Listing of bulk modulus, minimum optical phonon frequency, maximum zone-centre phonon frequency without LO shift and Young's modulus for crystals of space group C2/m

The bulk modulus, minimum optical phonon frequency, maximum zone-centre phonon frequency without LO shift and Young's modulus of 18 crystals of space group C2/m follow, all computed in MACE with MACE-MPA-0.

| crystal | bulk modulus (GPa) | min. optical phonon at Γ (cm⁻¹) | max. phonon at Γ, no LO shift (cm⁻¹) | Young's modulus (GPa) |
|---|---|---|---|---|
| HfTaNb2C4 | 328.9 | 107 | 681 | 498.8 |
| Hf5TiN6 | 277.1 | 91 | 491 | 345.7 |
| Y2Sc5N7 | 183.3 | 133 | 636 | 344.4 |
| ZrHfTi4N6 | 252.8 | 124 | 561 | 335.2 |
| Zr5HfN6 | 254.0 | 95 | 480 | 329.5 |
| HfSiGe2O8 | 216.5 | 97 | 812 | 317.7 |
| ReMo4 | 309.2 | 107 | 219 | 301.5 |
| CoNi2B3 | 257.8 | 131 | 726 | 293.2 |
| MnFe3Ni8 | 190.0 | 124 | 283 | 250.4 |
| FeCo2Ni2 | 187.4 | 138 | 242 | 228.3 |
| LuScO3 | 141.3 | 63 | 630 | 144.4 |
| MgHfO3 | 126.8 | 69 | 706 | 137.6 |
| Zr3Si2O10 | 77.4 | 51 | 934 | 119.2 |
| InCo2 | 118.6 | 67 | 188 | 99.4 |
| Ba2SrSi6 | 55.0 | 69 | 356 | 76.7 |
| Mg2CdHg3O6 | 86.5 | 64 | 636 | 68.2 |
| CuAu7 | 133.8 | 43 | 152 | 61.7 |
| Ni3Cu2Sn2 | 85.1 | 40 | 232 | 50.0 |

At the top in Young's modulus stands HfTaNb2C4 with 498.8 GPa, at the bottom Ni3Cu2Sn2 with 50.0 GPa. Crystals with a higher bulk modulus tend to have a higher Young's modulus as well. Compare CoNi2B3 with Y2Sc5N7: the bulk modulus of CoNi2B3 is higher at 257.8 GPa (against 183.3 GPa), but its Young's modulus of 293.2 GPa is lower than the 344.4 GPa of Y2Sc5N7. Another case: CuAu7 shows a higher bulk modulus than Zr3Si2O10 does (133.8 GPa and 77.4 GPa), and still its Young's modulus, at 61.7 GPa, is lower than the 119.2 GPa of Zr3Si2O10. Averaged over the 6 crystals that contain hafnium, the Young's modulus is 327.4 GPa. The others average 169.8 GPa.